Calculated mean nearest-neighbour distance, band gap and density of crystals of space group Cm

Using the unnamed code with PBE+D3(BJ), we calculated the mean nearest-neighbour distance, band gap and density of 9 crystals of space group Cm. The table summarizes the values. No calculation was needed for the mean atomic mass, since it follows from the formula.

| crystal | mean atomic mass (u) | mean nearest-neighbour distance (Å) | band gap (eV) | density (g/cm³) |
|---|---|---|---|---|
| Cd3Br5Cl | 86 | 2.74 | 2.75 | 5.00 |
| VBrCl | 55 | 2.51 | 1.24 | 4.14 |
| NbSeSBr2 | 73 | 2.46 | 1.04 | 4.94 |
| W4MoS10 | 77 | 2.40 | 0.87 | 7.35 |
| Al4Ga2Tl6Se9S3 | 95 | 2.55 | 0.39 | 5.87 |
| InBiTe2S | 122 | 2.88 | 0.25 | 6.97 |
| HfTeSe | 128 | 2.73 | 0.00 | 7.93 |
| VWMo2O8 | 46 | 2.00 | 0.00 | 6.85 |
| VWMo2S3O5 | 50 | 2.09 | 0.00 | 6.05 |

- The mean nearest-neighbour distance ranges from 2.00 Å for VWMo2O8 to 2.88 Å for InBiTe2S.
- In most cases, a higher mean atomic mass goes together with a larger mean nearest-neighbour distance.
- Comparing W4MoS10 with VBrCl shows an exception. The mean atomic mass of W4MoS10 is higher (77 u against 55 u), while its mean nearest-neighbour distance is smaller (2.40 Å against 2.51 Å).